## Density, volume per atom and formation energy of crystals of space group Pm

For 9 crystals of space group Pm, density, volume per atom and formation energy were computed using PET-OMat-S in UPET 0.3.1, and the results are collected below. Mean atomic mass follows from the chemical formula alone and is given for comparison.

```
crystal        density (g/cm³)  mean atomic mass (u)  volume per atom (Å³)  formation energy (eV/atom)
Pt3IrGe4                13.354                133.50                16.600                      −0.443
CoNiPt2Ge4              10.908                 99.79                15.192                      −0.374
NiCuAgSn                 9.324                 87.20                15.531                       0.034
Ni2PdPtSiGe3             9.312                 83.11                14.821                      −0.398
NiCu4AgSn2               9.114                 82.27                14.989                       0.009
CoNi2PtSi2Ge2            8.731                 71.60                13.619                      −0.395
MnFe2Ni6Pd3              9.340                 69.84                12.416                      −0.088
Ti2Co3PtSi2              8.288                 65.47                13.118                      −0.466
Zr2Ni4PdIrSi8            6.806                 58.78                14.342                      −0.498
```

Between MnFe2Ni6Pd3 (12.416 Å³) and Pt3IrGe4 (16.600 Å³) lies the whole spread of volume per atom in this table. In general, mean atomic mass and volume per atom go up together here, with a few departures. Compare MnFe2Ni6Pd3 with Zr2Ni4PdIrSi8. The mean atomic mass of MnFe2Ni6Pd3 is 69.84 u, that of Zr2Ni4PdIrSi8 58.78 u, and yet the volume per atom of MnFe2Ni6Pd3 (12.416 Å³) is smaller than that of Zr2Ni4PdIrSi8 (14.342 Å³).